**Maximum atomic spin moment, change in volume per atom and distance to the site's neighbours in a set of titanium-doped crystals that contain phosphorus**

The table covers 7 titanium-doped crystals that contain phosphorus. Its columns give the maximum atomic spin moment, change in volume per atom and distance to the site's neighbours, computed with r2SCAN in the unnamed code.

| crystal | crystal structure | defect | max. spin moment of an atom (μB) | change in volume (%) | mean distance to neighbours (Å) |
|---|---|---|---|---|---|
| InP | zinc blende | Ti-doped, cell of 32 atoms | 0.78 | −0.8 | 2.449 |
| GaIn3P4 | Cm | Ti-doped, cell of 32 atoms | 0.71 | −0.7 | 2.439 |
| CdGeP2 | I-42d | Ti-doped, cell of 32 atoms | 1.26 | −0.5 | 2.479 |
| CdSiP2 | I-42d | Ti-doped, cell of 40 atoms | 1.33 | −0.3 | 2.494 |
| Al6GaP7 | Cm | Ti-doped, cell of 42 atoms | 0.73 | 0.6 | 2.437 |
| Al2AsP | P-4m2 | Ti-doped, cell of 32 atoms | 0.75 | 0.8 | 2.447 |
| GaP | wurtzite | Ti-doped, cell of 36 atoms | 0.74 | 0.8 | 2.416 |

The largest maximum atomic spin moment belongs to Ti-doped CdSiP2, with 1.33 μB. The smallest maximum atomic spin moment belongs to Ti-doped GaIn3P4, with 0.71 μB. Crystals with a larger distance to the site's neighbours tend to have a larger maximum atomic spin moment as well. The rule is not strict.

Compare Ti-doped GaIn3P4 and Ti-doped GaP. Ti-doped GaIn3P4 has the larger distance to the site's neighbours, 2.439 Å against 2.416 Å. But its maximum atomic spin moment, 0.71 μB, is smaller than the 0.74 μB of Ti-doped GaP. For the 3 crystals that contain gallium, the maximum atomic spin moment averages 0.73 μB. For all the others it averages 1.03 μB.